### Computed bulk modulus, Poisson's ratio and formation energy of crystals of space group Pmmm

I ran SevenNet-0 calculations in SevenNet for 12 crystals of space group Pmmm, and the table gives their bulk modulus, Poisson's ratio and formation energy.

```
crystal,bulk modulus (GPa),Poisson's ratio,formation energy (eV/atom)
TaNbW2,251.6,0.42,-0.1456
FeCoPt2,218.0,0.36,-0.1076
GeSnO4,189.8,0.29,-1.6044
ZrHf2SnO8,188.3,0.30,-3.0439
FeNiAuPt,182.9,0.38,-0.0204
MnNi5CuPt,175.0,0.37,-0.0212
BaSrHfTiO6,164.9,0.26,-3.2699
Fe2CoPt,147.3,0.34,-0.1120
Fe3Co3Pb2C2,141.1,0.35,0.2515
CoCuAuSn,119.9,0.43,0.0970
Pb4Te3Se,38.8,0.27,-0.4655
Li2MgAg,29.7,0.35,-0.1388
```

Where the formation energy is higher, the Poisson's ratio is mostly higher too. Against this trend, Fe3Co3Pb2C2 has a Poisson's ratio of 0.35, which is lower than the 0.42 of TaNbW2, although its formation energy of 0.2515 eV/atom is higher than the -0.1456 eV/atom of TaNbW2. I split the table into the 3 crystals that contain oxygen and the others. The mean Poisson's ratio is 0.28 in the first group and 0.36 in the second.